# Minimum direct gap and lattice parameter b across crystals of space group Fmm2 that contain nitrogen

This table covers 6 crystals of space group Fmm2 that contain nitrogen. It shows minimum direct gap and lattice parameter b. These were computed with r2SCAN+rVV10, using the unnamed code.

| crystal | minimum direct gap (eV) | b (Å) |
|---|---|---|
| GaB2N3 | 4.10 | 8.165 |
| ScB2N3 | 2.55 | 8.461 |
| AlB2N3 | 4.17 | 8.124 |
| BN | 5.13 | 6.590 |
| InB2N3 | 3.48 | 8.473 |
| AlGa2N3 | 2.24 | 9.846 |

Crystals with a larger lattice parameter b mostly have a smaller minimum direct gap. Compare InB2N3 with ScB2N3. InB2N3 has the larger lattice parameter b: 8.473 Å against 8.461 Å. Its minimum direct gap is larger, though: 3.48 eV against 2.55 eV. Consider AlB2N3 8.124 Å, GaB2N3 8.165 Å, InB2N3 8.473 Å. Here the lattice parameter b increases with each step down the group.